### Films with (100) faces: work function and density of states near the Fermi level

Below are the work function and density of states near the Fermi level of 9 films with (100) faces, all calculated in CP2K at the PBE level. Before these calculations, the structures were relaxed using PBEsol.

| crystal | crystal structure | film | work function (eV) | DOS within 0.2 eV of the Fermi level (states/eV per atom) |
|---|---|---|---|---|
| TiTa(100) | Cmmm | 8.1 Å | 3.544 | 1.383 |
| Na2LiTe3(100) | Cmcm | 14.1 Å | 3.796 | 0.360 |
| YCu2Ge2(100) | I4/mmm | 4.0 Å | 4.173 | 0.301 |
| YNi2Si2(100) | I4/mmm | 7.9 Å | 4.347 | 0.646 |
| Ni2SiGe(100) | P2_1 | 4.6 Å | 4.618 | 0.411 |
| CoPdGe2(100) | P2_1 | 14.3 Å | 4.641 | 0.499 |
| NiSi(100) | Pnma | 10.3 Å | 4.758 | 0.401 |
| Cu2As(100) | P4/nmm | 7.5 Å | 4.815 | 0.507 |
| NbVS4(100) | Cmmm | 12.3 Å | 5.008 | 0.690 |

Of all entries, TiTa(100) has the highest density of states near the Fermi level, at 1.383 states/eV per atom, while YCu2Ge2(100) has the lowest, at 0.301 states/eV per atom. The density of states near the Fermi level does not follow the work function in any clear way here.